Bulk modulus, band gap and maximum zone-centre phonon frequency without LO shift for a set of crystals that contain lutetium

The table below lists the bulk modulus, band gap and maximum zone-centre phonon frequency without LO shift of 15 crystals that contain lutetium, as calculated with PBEsol in the unnamed plane-wave code.

```
crystal     structure  bulk modulus (GPa)  band gap (eV)  max. phonon at Γ, no LO shift (cm⁻¹)
Lu2Pb2O7         C2/m               96.90           1.06                                   779
Lu3YNi4Sb4      P-43m              105.99           0.24                                   219
LaLuSe3          Pnma               60.74           1.65                                   206
LuHg        CsCl type               81.06           0.00                                    87
LuTaO4           Pnc2              132.63           3.67                                   820
LuWO4            Cmmm              201.18           0.00                                   790
Lu3NbO7          Pnma              145.67           2.85                                   898
LuYO3             R3c              153.44           4.23                                   597
LuScF6           P2/m               98.55           5.01                                   503
Lu2O3            R-3c              161.74           3.96                                   603
Lu2Sn2O7         C2/m              116.60           2.46                                   881
Lu5Y2GaN8      P4/mmm              178.55           0.00                                   565
LuBiO4           C2/c              143.53           0.50                                   619
RbLuAsI           R3m               28.88           1.93                                   171
LuSc4N5          I4/m              206.01           0.00                                   566
```

In this set of crystals, the band gap shows no clear dependence on the maximum zone-centre phonon frequency without LO shift.